**Properties of crystals that contain beryllium: effective hole mass, band gap and formation energy**

This table contains effective hole mass, band gap and formation energy of 12 crystals that contain beryllium, computed at the PBEsol level with Quantum ESPRESSO.

```
crystal     structure  hole mass (mₑ)  band gap (eV)  formation energy (eV/atom)
Mg3BeC2         Pn-3m           0.363            0.7                       0.355
MgBe7C4         P-43m           0.350            0.9                      -0.035
ZnBeHgTe3        P3m1           0.149            0.5                      -0.223
MgBe3Te4        P-43m           0.334            1.9                      -0.402
BeAg2GeS4         I-4           0.500            1.3                      -0.461
Zn6BeHgS8        P3m1           0.745            1.2                      -0.740
ZnBeS2          I-42d           0.589            3.0                      -0.960
MgZn2BeS4         R3m           0.519            2.6                      -0.987
MgZn2Be2O5         Cm           1.738            2.3                      -2.162
VBe2BO6            R3           1.811            3.0                      -2.385
Mg3BeO4          P3m1           3.231            3.9                      -2.588
RbBe2BO3F2        R32           2.522            6.1                      -2.879
```

Crystals with a higher formation energy mostly have a smaller band gap. Not all crystals follow this pattern. For MgBe3Te4, the formation energy is -0.402 eV/atom and thus higher than the -0.740 eV/atom of Zn6BeHgS8, while the band gap of MgBe3Te4 (1.9 eV) is larger than that of Zn6BeHgS8 (1.2 eV). The highest formation energy in the table is found for Mg3BeC2 (0.355 eV/atom), the lowest for RbBe2BO3F2 (-2.879 eV/atom).

With PBEsol, band gaps are usually obtained smaller than measured.